### Cadmium-doped crystals: distance to the site's neighbours, substitution energy and change in volume per atom

All values in the table are calculated results: the distance to the site's neighbours, substitution energy and change in volume per atom of 8 cadmium-doped crystals, obtained with PBEsol in the unnamed plane-wave code.

\begin{tabular}{lrrrrr}
\hline
crystal & crystal structure & defect & mean distance to neighbours (Å) & substitution energy (eV) & change in volume (\%) \\
\hline
Nb3Sn & Pm-3n & Cd-doped, cell of 32 atoms & 2.9484 & 1.70 & -0.17 \\
CuAgHgGeTe4 & I-4 & Cd-doped, cell of 40 atoms & 2.8271 & -0.38 & -0.01 \\
ScTlS2 & P6\_3/mmc & Cd-doped, +1\% biaxial strain in the (0001) plane, cell of 32 atoms & 2.6696 & 4.54 & -0.67 \\
TiAlCu2 & Heusler & Cd-doped, cell of 32 atoms & 2.6576 & 0.84 & 0.97 \\
Si3N4 & P31c & Cd-doped, cell of 28 atoms & 2.0795 & 8.19 & 5.01 \\
Cu2ZnSnS4 & I-42m & Cd-doped, cell of 40 atoms & 2.5009 & 0.28 & 2.54 \\
SrAuSi3 & I4mm & Cd-doped, +0.75\% biaxial strain in the (001) plane, cell of 45 atoms & 2.6272 & 1.44 & 0.53 \\
Ba3LaAs2 & Immm & Cd-doped, cell of 30 atoms & 3.5054 & 2.79 & 2.15 \\
\hline
\end{tabular}

Looking at the substitution energy, the two ends are Cd-doped Si3N4 (8.19 eV) and Cd-doped CuAgHgGeTe4 (-0.38 eV). For these crystals, the change in volume per atom does not follow the substitution energy in any obvious way. On average, the substitution energy is 0.25 eV for the 3 crystals that contain copper and 3.73 eV for the rest. We consider neutral defects only, with energies taken relative to the pure elements as the source and sink of atoms.